## Calculated shear modulus, formation energy and elastic constant C44 of crystals that contain lithium

For 11 crystals that contain lithium, the shear modulus, formation energy and elastic constant C44 were calculated with MACE-MPA-0+D3(BJ). The calculations were performed with MACE 0.3.16, and the results are collected in the table.

```
crystal,shear modulus (GPa),formation energy (eV/atom),C44 (GPa)
Li2PtH4 (I4/mmm),16.43,-0.495,9.3
LiGaSe2 (I-42d),19.03,-0.938,29.8
Li2ReCl6 (R-3),7.67,-1.366,2.3
Li2NbBiO6 (R-3),69.18,-2.030,81.5
LiNbO3 (R3c),51.77,-2.676,42.8
NaLiTaNbO6 (R3),65.82,-2.757,60.8
RbLiTa2O6 (Fm-3m),115.45,-2.762,91.4
Li2TaNbO6 (R-3),96.51,-2.784,106.7
LiTaO3 (R3c),89.65,-2.926,96.3
BaLi2Ta2O7 (I4/mmm),67.13,-2.983,82.2
LiScO2 (P4_12_12),22.92,-3.025,27.0
```

In general, a higher elastic constant C44 is accompanied by a higher shear modulus. Counter to this tendency, the shear modulus of LiGaSe2 (19.03 GPa) is lower than that of LiScO2 (22.92 GPa), even though the elastic constant C44 of LiGaSe2 is higher (29.8 GPa vs 27.0 GPa). The shear modulus is highest for RbLiTa2O6 (115.45 GPa) and lowest for Li2ReCl6 (7.67 GPa).